Table of lattice parameter c, volume per atom and density for crystals of space group Pmmn that contain gold

This table covers 6 crystals of space group Pmmn that contain gold. Their lattice parameter c, volume per atom and density were calculated with MACE-MPA-0 using MACE 0.3.16. Being fixed by the formula, the mean atomic mass is listed for reference and was not calculated.

```
crystal     c (Å)  volume per atom (Å³)  mean atomic mass (u)  density (g/cm³)
Au3Pd3Ir4  8.0881                15.611                   168            17.86
CuAu       5.9821                15.231                   130            14.20
InAu2Sb    7.6017                23.814                   158            10.99
Cs3AuGe4   6.2361                37.871                   111             4.86
Rb3AuGe4   6.1985                33.957                    93             4.55
AuPd3Pt    8.0384                15.971                   142            14.79
```

- In this set the density is highest for Au3Pd3Ir4 (17.86 g/cm³) and lowest for Rb3AuGe4 (4.55 g/cm³).
- In most cases, a crystal whose mean atomic mass is higher also has a higher density.
- InAu2Sb runs against this tendency: its mean atomic mass of 158 u is higher than that of CuAu (130 u), yet its density, 10.99 g/cm³, is lower than the 14.20 g/cm³ of CuAu.
- The lower density of InAu2Sb compared with CuAu, despite its heavier atoms, comes from the volume per atom, which is 23.814 Å³ for InAu2Sb and 15.231 Å³ for CuAu. Since density is the mean atomic mass divided by this volume, the volume difference decides the result.